# Crystals of space group I4/mmm: volume per atom and density

The table holds calculated volume per atom and density. It covers 8 crystals of space group I4/mmm. The method is PBE, and the program is VASP. The column of mean atomic mass comes from the chemical formula alone.

```
crystal	volume per atom (Å³)	density (g/cm³)	mean atomic mass (u)
Ge2Sb3Se	28.4	5.75	98.25
Sb2Se3	27.8	5.73	96.09
ZnSi2Pb2	23.1	7.71	107.19
SbAs3	21.9	6.56	86.63
Ta4Ge	17.6	15.06	159.29
Al4Ni3Pd	12.8	6.34	48.80
Mg2GeN2	11.9	4.16	29.85
B3C2Br	8.4	4.48	22.73
```

Where the volume per atom is larger, the mean atomic mass is usually higher too. Sb2Se3 and Ta4Ge run against this tendency. The volume per atom of Sb2Se3 is larger, at 27.8 Å³ against 17.6 Å³. Yet its mean atomic mass is lower, at 96.09 u against 159.29 u.

The 3 crystals that contain antimony have a mean volume per atom of 26.0 Å³. The others have a mean of 14.8 Å³. The volume per atom ranges from 8.4 Å³ for B3C2Br to 28.4 Å³ for Ge2Sb3Se.